We consider 6 crystals of space group P6_3mc that contain oxygen. Their elastic constant C12 and lattice parameter c were calculated at the PBEsol level with VASP and are listed in the table. Only the mean atomic mass is not a computed quantity here, as it is determined by the formula.

```
crystal  C12 (GPa)    c (Å)  mean atomic mass (u)
CaAlBiO       39.7  11.8199                    73
CaAlSbO       42.1  11.6911                    51
CaAlAsO       49.2  11.2387                    39
CaAlPO        53.3  11.1108                    29
AlInCO        94.5  10.4873                    42
AlGaCO       124.7  10.0210                    31
```

The elastic constant C12 ranges from 39.7 GPa for CaAlBiO to 124.7 GPa for AlGaCO. The ranking by elastic constant C12 is the exact reverse of the ranking by lattice parameter c. For CaAlPO 53.3 GPa, CaAlAsO 49.2 GPa, CaAlSbO 42.1 GPa, CaAlBiO 39.7 GPa, which varies one element down a group of the periodic table, each step lowers the elastic constant C12.

The calculations say nothing about whether all of these crystals can be made, and several of them exist so far only on paper.